Calculated maximum gap near the Fermi level and substitution energy for cadmium-doped crystals

Calculated quantities: maximum gap near the Fermi level and substitution energy. Set: 12 cadmium-doped crystals. Method: LDA. Program: Quantum ESPRESSO.

| crystal | crystal structure | defect | max. gap near the Fermi level (eV) | substitution energy (eV) |
|---|---|---|---|---|
| CsCaCl3 | cubic perovskite | Cd-doped, cell of 35 atoms | 4.7 | 4.21 |
| Ga3InO6 | R3 | Cd-doped, cell of 40 atoms | 2.0 | 4.08 |
| Li2MnO3 | C2/m | Cd-doped, cell of 36 atoms | 1.5 | 4.08 |
| AlGa2InO6 | R3 | Cd-doped, cell of 40 atoms | 2.7 | 3.23 |
| ScIn3O6 | R3 | Cd-doped, cell of 40 atoms | 2.1 | 3.22 |
| Al4AsP3 | Amm2 | Cd-doped, −1.2% biaxial strain in the (001) plane, cell of 32 atoms | 1.1 | 1.88 |
| Sc3In2N5 | R-3m | Cd-doped, cell of 30 atoms | 1.2 | 1.71 |
| Al2AsP | P3m1 | Cd-doped, cell of 36 atoms | 0.8 | 1.63 |
| GaIn2AsP2 | P3m1 | Cd-doped, cell of 24 atoms | 0.3 | 1.10 |
| GaIn5P6 | Pm | Cd-doped, cell of 24 atoms | 0.5 | 0.94 |
| Al2SbAs | R3m | Cd-doped, cell of 28 atoms | 0.6 | 0.80 |
| InAlSb2 | R3m | Cd-doped, cell of 28 atoms | 0.3 | 0.57 |

Crystals with a higher substitution energy mostly have a larger maximum gap near the Fermi level as well. The tendency does not hold for Cd-doped Li2MnO3 compared with Cd-doped ScIn3O6. Although the substitution energy of Cd-doped Li2MnO3 is higher (4.08 eV against 3.22 eV), its maximum gap near the Fermi level, 1.5 eV, is smaller than the 2.1 eV of Cd-doped ScIn3O6. The comparison of Cd-doped GaIn2AsP2 with Cd-doped Al2SbAs gives a further deviation. Although the substitution energy of Cd-doped GaIn2AsP2 is higher (1.10 eV against 0.80 eV), the maximum gap near the Fermi level of Cd-doped GaIn2AsP2 is smaller (0.3 eV against 0.6 eV).